## Computed defect formation energy, maximum shift of a host atom and outward shift of the neighbours for tin vacancies

The table that follows gathers 14 tin vacancies together with their defect formation energy, maximum shift of a host atom and outward shift of the neighbours. The values are not measured but calculated, with PBEsol as implemented in the unnamed plane-wave code.

| crystal | crystal structure | defect | defect formation energy (eV) | max. shift of a host atom (Å) | mean outward shift of neighbours (Å) |
|---|---|---|---|---|---|
| Fe3Sn | Fm-3m | Sn vacancy, cell of 31 atoms | 0.7 | 0.88 | -0.49 |
| Si2Ge7Sn | R3m | Sn vacancy, cell of 39 atoms | 1.7 | 0.67 | -0.57 |
| Cu5AgSn2 | Pmm2 | Sn vacancy (site 1 of 2), cell of 31 atoms | 1.8 | 0.27 | -0.11 |
| Ge3Sn | P3m1 | Sn vacancy, cell of 35 atoms | 1.9 | 0.68 | -0.59 |
| SiGe3Sn2 | P3m1 | Sn vacancy (site 2 of 2), cell of 23 atoms | 2.2 | 0.59 | -0.41 |
| CuAgHgSnTe4 | I-4 | Sn vacancy, cell of 31 atoms | 2.2 | 0.37 | -0.36 |
| SiGeSn2 | P3m1 | Sn vacancy (site 3 of 4), cell of 31 atoms | 2.5 | 0.69 | -0.52 |
| ZrPtSn2Se4S4 | – | Sn vacancy, sheet, cell of 35 atoms | 3.0 | 1.10 | -0.18 |
| Zr2AuIrSn2 | R3m | Sn vacancy (10-fold site), cell of 23 atoms | 4.6 | 0.07 | 0.00 |
| SnC | P6_3mc | Sn vacancy (site 2 of 2), +0.8% biaxial strain in the (0001) plane, cell of 31 atoms | 6.2 | 0.25 | 0.23 |
| SiGe3Sn2N8 | R3m | Sn vacancy (4-fold site), cell of 27 atoms | 7.9 | 0.09 | 0.04 |
| Hf2SiSnO8 | I-4m2 | Sn vacancy, cell of 47 atoms | 10.1 | 0.21 | -0.04 |
| Ba3ZrSn2O9 | P-3m1 | Sn vacancy, cell of 44 atoms | 11.4 | 0.22 | 0.12 |
| Ba2ZrSnO6 | Fm-3m | Sn vacancy, cell of 39 atoms | 11.4 | 0.12 | 0.08 |

Looking down the table, I see that the crystals with a larger outward shift of the neighbours mostly show a smaller maximum shift of a host atom. Consider the Sn vacancy in ZrPtSn2Se4S4 and the Sn vacancy in Si2Ge7Sn. The outward shift of the neighbours is -0.18 Å for the Sn vacancy in ZrPtSn2Se4S4 and -0.57 Å for the Sn vacancy in Si2Ge7Sn, so the Sn vacancy in ZrPtSn2Se4S4 has the larger outward shift of the neighbours. Its maximum shift of a host atom, however, is larger: 1.10 Å, as against 0.67 Å. The defects are neutral, and their energies are for atoms exchanged with the pure elements.